# Survey of crystals of space group R3m: band gaps

For 10 crystals of space group R3m, the band gaps were calculated with PBE+D3(BJ), using Quantum ESPRESSO 7.5. The table collects the results. The geometries are those obtained by relaxing each crystal with PBEsol. Unlike the other columns, the mean atomic mass comes from the chemical formula, not from the calculations.

```
crystal,band gap (eV),mean atomic mass (u)
Ga4As3P,0.74,66.83
In4As3P,0.00,89.38
ZnGeN2,0.00,41.51
Ga3In2Sb5,0.00,104.76
Al4GaAs5,1.28,55.23
GaAlN2,2.73,31.18
CdHgS2,0.16,94.28
Al4As3P,1.38,45.46
GaInSb2,0.00,107.02
GaInP2,0.74,61.62
```

Changing one element down its group gives the series Al4As3P 1.38 eV, Ga4As3P 0.74 eV, In4As3P 0.00 eV, in which the band gap falls at each step. The mean atomic mass and the band gap tend to move in opposite directions: a higher mean atomic mass usually comes with a smaller band gap.

The tendency does not hold for Ga4As3P and ZnGeN2. The mean atomic mass of Ga4As3P is higher (66.83 u against 41.51 u), but its band gap is larger (0.74 eV against 0.00 eV). Among the 3 crystals that contain aluminium, the mean band gap is 1.80 eV. The other crystals give a mean of 0.23 eV.